Maximum shift of a host atom, defect formation energy and outward shift of the neighbours of selected point defects in crystals that contain silicon

The maximum shift of a host atom, defect formation energy and outward shift of the neighbours of 15 point defects in crystals that contain silicon were determined by PET-OMat-S calculations in UPET 0.3.1 and are presented below.

```json
[
  {"crystal": "Si3GePb3C5", "crystal structure": "P3m1", "defect": "Si vacancy (site 3 of 3), cell of 35 atoms", "max. shift of a host atom (Å)": 0.555, "defect formation energy (eV)": 0.77, "mean outward shift of neighbours (Å)": 0.56},
  {"crystal": "SiC", "crystal structure": "R3m", "defect": "C vacancy (site 2 of 5), cell of 39 atoms", "max. shift of a host atom (Å)": 0.072, "defect formation energy (eV)": 3.61, "mean outward shift of neighbours (Å)": 0.06},
  {"crystal": "ZrTi3Si4", "crystal structure": "Pm", "defect": "Zr-on-Ti antisite (site 2 of 3), cell of 32 atoms", "max. shift of a host atom (Å)": 0.075, "defect formation energy (eV)": -0.11, "mean outward shift of neighbours (Å)": 0.05},
  {"crystal": "NbW2MoSi8", "crystal structure": "P2/m", "defect": "Si vacancy (next to 2 Nb, 5 Si and 3 W), cell of 23 atoms", "max. shift of a host atom (Å)": 0.083, "defect formation energy (eV)": 2.56, "mean outward shift of neighbours (Å)": -0.01},
  {"crystal": "ZrTi3Si8", "crystal structure": "Amm2", "defect": "Si vacancy (next to 4 Si, 3 Ti and 1 Zr), cell of 35 atoms", "max. shift of a host atom (Å)": 0.139, "defect formation energy (eV)": 1.36, "mean outward shift of neighbours (Å)": -0.01},
  {"crystal": "TiSi", "crystal structure": "Cmmm", "defect": "Si vacancy, cell of 31 atoms", "max. shift of a host atom (Å)": 0.055, "defect formation energy (eV)": 0.77, "mean outward shift of neighbours (Å)": -0.01},
  {"crystal": "WMoSi4", "crystal structure": "Cmme", "defect": "W vacancy, cell of 35 atoms", "max. shift of a host atom (Å)": 0.058, "defect formation energy (eV)": 3.46, "mean outward shift of neighbours (Å)": -0.03},
  {"crystal": "NiPdSi2", "crystal structure": "Pmn2_1", "defect": "Ni vacancy, cell of 31 atoms", "max. shift of a host atom (Å)": 0.150, "defect formation energy (eV)": 1.85, "mean outward shift of neighbours (Å)": -0.03},
  {"crystal": "NaAlSi", "crystal structure": "P4/nmm", "defect": "Al-on-Na antisite, cell of 24 atoms", "max. shift of a host atom (Å)": 0.114, "defect formation energy (eV)": 1.36, "mean outward shift of neighbours (Å)": -0.05},
  {"crystal": "Co4Si3Ge", "crystal structure": "R3", "defect": "Ge vacancy, cell of 31 atoms", "max. shift of a host atom (Å)": 0.118, "defect formation energy (eV)": 1.28, "mean outward shift of neighbours (Å)": -0.05},
  {"crystal": "Si2Ge3Sn", "crystal structure": "Cm", "defect": "Ge-on-Sn antisite (site 2 of 2), cell of 24 atoms", "max. shift of a host atom (Å)": 0.155, "defect formation energy (eV)": -0.25, "mean outward shift of neighbours (Å)": -0.11},
  {"crystal": "Hf2SiSnO8", "crystal structure": "I-4m2", "defect": "Hf vacancy (4-fold site), cell of 47 atoms", "max. shift of a host atom (Å)": 0.384, "defect formation energy (eV)": 16.43, "mean outward shift of neighbours (Å)": -0.14},
  {"crystal": "Si7Ge6Sn", "crystal structure": "R3m", "defect": "Si vacancy (site 7 of 7), cell of 41 atoms", "max. shift of a host atom (Å)": 0.293, "defect formation energy (eV)": 2.60, "mean outward shift of neighbours (Å)": -0.18},
  {"crystal": "SnSiO4", "crystal structure": "C222_1", "defect": "Si vacancy, cell of 23 atoms", "max. shift of a host atom (Å)": 0.851, "defect formation energy (eV)": 14.17, "mean outward shift of neighbours (Å)": -0.27},
  {"crystal": "Si7C", "crystal structure": "P-43m", "defect": "C-on-Si antisite (next to 4 Si), cell of 32 atoms", "max. shift of a host atom (Å)": 0.332, "defect formation energy (eV)": -0.60, "mean outward shift of neighbours (Å)": -0.33}
]
```

No consistent trend connects the outward shift of the neighbours with the defect formation energy in the present data. Crystals that contain tin, 4 in number, show a mean defect formation energy of 8.24 eV, whereas the others show a mean of 1.48 eV. Defect energies are reported for neutral defects, with atoms exchanged against the pure elements.